**Calculated Poisson's ratio, volume per atom, Debye temperature and longitudinal speed of sound of crystals that contain strontium**

The Poisson's ratio, volume per atom, Debye temperature and longitudinal speed of sound of 14 crystals that contain strontium were computed with PET-MAD-S 1.6. UPET was used for all runs, and the table shows the results.

| crystal | structure | Poisson's ratio | volume per atom (Å³) | elastic Debye temperature (K) | longitudinal speed of sound (km/s) |
|---|---|---|---|---|---|
| Sr2Ca2SiGe | Pmn2_1 | 0.2101 | 30.337 | 296 | 4.6 |
| SrSnSe2 | Fd-3m | 0.2464 | 29.377 | 254 | 4.1 |
| SrCa3Hg2Sn2 | P-4m2 | 0.1655 | 29.020 | 257 | 3.8 |
| SrCl2 | fluorite | 0.3296 | 28.442 | 240 | 4.4 |
| BaSrSi4 | C222_1 | 0.2687 | 24.304 | 323 | 5.0 |
| SrLi4Se2Cl2 | P4/mmm | 0.3267 | 24.023 | 229 | 3.9 |
| SrInN | P4_2/mmc | 0.2577 | 21.492 | 299 | 4.4 |
| SrPt2 | cubic Laves | 0.2741 | 19.958 | 268 | 3.9 |
| BaSrH4 | P4/mmm | 0.1476 | 18.606 | 356 | 4.5 |
| SrCaPt10 | P6/mmm | 0.3041 | 18.395 | 276 | 4.1 |
| SrCdF4 | R-3m | 0.3476 | 14.494 | 332 | 5.0 |
| SrNbO3 | cubic perovskite | 0.2947 | 13.177 | 542 | 7.1 |
| BaSrTi2O6 | Fm-3m | 0.2262 | 12.351 | 644 | 7.6 |
| Sr2VAlO6 | Fm-3m | 0.2201 | 10.928 | 726 | 8.2 |

- Sr2Ca2SiGe has the largest volume per atom in the table, 30.337 Å³. Sr2VAlO6 has the smallest, 10.928 Å³.
- In general, a higher Debye temperature goes with a smaller volume per atom.
- Sr2Ca2SiGe and SrLi4Se2Cl2 break the tendency. With 296 K, Sr2Ca2SiGe has a higher Debye temperature than SrLi4Se2Cl2, which has 229 K. Yet the volume per atom of Sr2Ca2SiGe, 30.337 Å³, is larger than that of SrLi4Se2Cl2, 24.023 Å³.
- A similar Debye temperature does not mean a similar volume per atom. Sr2Ca2SiGe has 296 K and SrInN has 299 K, but their volumes per atom are 30.337 Å³ and 21.492 Å³.